Using SevenNet with SevenNet-l3i5+D3(BJ), the formation energy, Young's modulus and elastic constant C33 were computed for 12 crystals of four elements. The table below summarises the results.

| crystal | structure | formation energy (eV/atom) | Young's modulus (GPa) | C33 (GPa) |
|---|---|---|---|---|
| CsNaI2O8 | R-3m | −0.79 | 17.72 | 42.90 |
| LaAgTeO | P3m1 | −1.53 | 28.54 | 134.24 |
| ZnCd3Te2Se2 | P3m1 | −0.45 | 33.61 | 76.36 |
| Zn4Cd3Se3S4 | R3m | −0.69 | 43.54 | 110.81 |
| K4TaSbO6 | P3 | −1.97 | 45.44 | 119.39 |
| AlCu2BSe4 | I-4 | −0.34 | 67.81 | 96.17 |
| Al4GaAs4P | I-4 | −0.45 | 82.54 | 102.75 |
| RbHf2AlS6 | P4/mmm | −1.34 | 82.78 | 163.58 |
| NbInGe2O8 | I-4m2 | −1.86 | 184.69 | 402.14 |
| ScGa2InO6 | P-3m1 | −2.28 | 198.41 | 265.61 |
| Sr2ScNbO6 | P4/mmm | −3.10 | 210.07 | 285.99 |
| ZrHfGe2O8 | I-4m2 | −2.61 | 223.45 | 430.44 |

The elastic constant C33 ranged from 42.90 GPa for CsNaI2O8 to 430.44 GPa for ZrHfGe2O8. Crystals with a higher formation energy tended to have a lower elastic constant C33.

One exception was Al4GaAs4P, whose formation energy of −0.45 eV/atom was higher than the −0.79 eV/atom of CsNaI2O8, while its elastic constant C33, 102.75 GPa, was higher than that of CsNaI2O8, 42.90 GPa. A mean elastic constant C33 of 240.10 GPa was found for the 7 crystals that contain oxygen, against 109.93 GPa for the rest.

The calculations said nothing about whether all of these crystals could be made. Several of them had only been proposed on paper.